### Change in volume per atom and distance to the site's neighbours of point defects in crystals that contain sulfur

Listed below are the change in volume per atom and distance to the site's neighbours of 13 point defects in crystals that contain sulfur. All values were calculated with LDA using SIESTA.

```
crystal    crystal structure                                            defect  change in volume (%)  mean distance to neighbours (Å)
ZnCd2HgS4               P3m1                                            25% As                 1.586                             2.59
Nb3S2O2                   Pm                                             25% P                 0.827                             2.44
ZrHf3S8                 C2/m                                          6.25% Br                 0.792                             2.72
PdS                   P4_2/m                                          6.25% Au                 0.693                             2.38
W2SeS3                  P3m1                                          12.5% Ta                 0.265                             2.48
ReSeS                    P-1                                          8.33% Cl                 0.097                             2.52
KMo3S3                P6_3/m                                           16.7% W                 0.060                             2.60
HfNbS4                 P-3m1                        Ta-doped, cell of 24 atoms                −0.103                             2.46
NbCu3S4                P-43m                                             25% P                −0.379                             2.32
Sb4Te5S                   P1                        Cl-doped, cell of 30 atoms                −0.459                             2.91
Bi3Te2S                P-3m1                                          6.25% Se                −0.684                             3.13
CrCuS2                   R3m  14.3% Co, +3% biaxial strain in the (0001) plane                −0.861                             2.35
NbSnS2              P6_3/mmc                                             25% O                −8.319                             2.18
```

The largest change in volume per atom in the table is found for ZnCd2HgS4 with 25% As (1.586 %), the smallest for NbSnS2 with 25% O (−8.319 %). Sorting by the change in volume per atom does not bring the distance to the site's neighbours into any recognisable order. Crystals that contain niobium, 4 in number, have a mean change in volume per atom of −1.994 %. For the others the mean is 0.165 %.